# Crystals of space group C2/m: minimum optical phonon frequency and volume per atom

For 9 crystals of space group C2/m we calculated the minimum optical phonon frequency and volume per atom with PBEsol, running the unnamed code, and the results are summarised below.

```
crystal	min. optical phonon at Γ (cm⁻¹)	volume per atom (Å³)
ZrTi4N5	178.76	9.83
In3Au2	43.55	22.91
In3Sn	17.89	25.89
Sr2Nb2O7	84.45	17.55
Ca2Nb2O7	78.65	15.81
VReSi4	172.37	12.60
Sc6BN7	-606.69	10.49
Mg2Nb2O7	35.19	13.47
HfSi3O8	-32.24	8.92
```

ZrTi4N5 has the highest minimum optical phonon frequency in the table (178.76 cm⁻¹), and Sc6BN7 the lowest minimum optical phonon frequency (-606.69 cm⁻¹). The values give no clear sign that volume per atom and minimum optical phonon frequency are connected in this set.

In the table of phonon frequencies, a negative value stands for an imaginary frequency, which means the structure is not stable in this form.